**Volume per atom and formation energy across crystals of space group P6_3/mmc that contain manganese**

Listed are 7 crystals of space group P6_3/mmc that contain manganese with their volume per atom and formation energy, as calculated with SevenNet-0 in SevenNet. Mean atomic masses follow from the chemical formulas and are not results of the calculations.

| crystal | volume per atom (Å³) | formation energy (eV/atom) | mean atomic mass (u) |
|---|---|---|---|
| HfMn2 | 14.1 | -0.2745 | 96 |
| ZrMn2 | 14.5 | -0.1987 | 67 |
| Mn2Mo | 12.4 | -0.1200 | 69 |
| MnNi2Sb | 14.7 | -0.1059 | 74 |
| MnHI | 25.7 | -0.0873 | 61 |
| MnCoSn | 14.7 | -0.0054 | 78 |
| MnWSn | 17.0 | 0.5401 | 119 |

The volume per atom and the formation energy largely follow each other: a larger volume per atom usually comes with a higher formation energy. An exception: the volume per atom of HfMn2 is larger than that of Mn2Mo (14.1 Å³ against 12.4 Å³), whereas its formation energy is lower (-0.2745 eV/atom against -0.1200 eV/atom). MnHI has the largest volume per atom in the table, 25.7 Å³. The smallest volume per atom, 12.4 Å³, belongs to Mn2Mo.